**Crystals of two elements: volume per atom, maximum zone-centre phonon frequency without LO shift and band gap**

The following 13 crystals of two elements are listed with their volume per atom, maximum zone-centre phonon frequency without LO shift and band gap, as calculated with LAK in the program VASP 6.6.1. Unlike the other columns, the mean atomic mass is not calculated but taken from the formula of each crystal.

| crystal | volume per atom (Å³) | max. phonon at Γ, no LO shift (cm⁻¹) | band gap (eV) | mean atomic mass (u) |
|---|---|---|---|---|
| BaB6 (Pm-3m) | 11.34 | 1117.16 | 0.3 | 28.88 |
| NiSi2 (fluorite) | 13.26 | 340.46 | 0.0 | 38.29 |
| CoSi2 (fluorite) | 12.72 | 355.79 | 0.0 | 38.37 |
| AlNi (CsCl type) | 12.10 | 342.81 | 0.0 | 42.84 |
| Mg3Pd (Cu3Au type) | 18.61 | 319.09 | 0.0 | 44.83 |
| SiGe (zinc blende) | 22.15 | 411.85 | 1.2 | 50.36 |
| Mg2Sn (antifluorite) | 26.60 | 208.23 | 0.0 | 55.77 |
| NbP (I4_1md) | 16.35 | 380.98 | 0.0 | 61.94 |
| InN (rock salt) | 13.04 | 254.22 | 0.5 | 64.41 |
| TaB2 (P6/mmm) | 9.31 | 797.18 | 0.0 | 67.52 |
| AlPt (CsCl type) | 14.63 | 210.39 | 0.0 | 111.03 |
| InSb (zinc blende) | 37.53 | 169.92 | 0.0 | 118.29 |
| NbBi (I4_1md) | 24.38 | 185.97 | 0.0 | 150.94 |

- There is a tendency for the volume per atom to be smaller where the maximum zone-centre phonon frequency without LO shift is higher.
- One counterexample is SiGe, whose maximum zone-centre phonon frequency without LO shift of 411.85 cm⁻¹ is higher than that of InN (254.22 cm⁻¹), although its volume per atom, 22.15 Å³, is larger than the 13.04 Å³ of InN.
- Among these crystals, the maximum zone-centre phonon frequency without LO shift is highest for BaB6 and lowest for InSb, at 1117.16 cm⁻¹ and 169.92 cm⁻¹ respectively.
- Although their maximum zone-centre phonon frequency without LO shift is almost identical, at 208.23 cm⁻¹ for Mg2Sn and 210.39 cm⁻¹ for AlPt, the two differ clearly in volume per atom, with 26.60 Å³ and 14.63 Å³.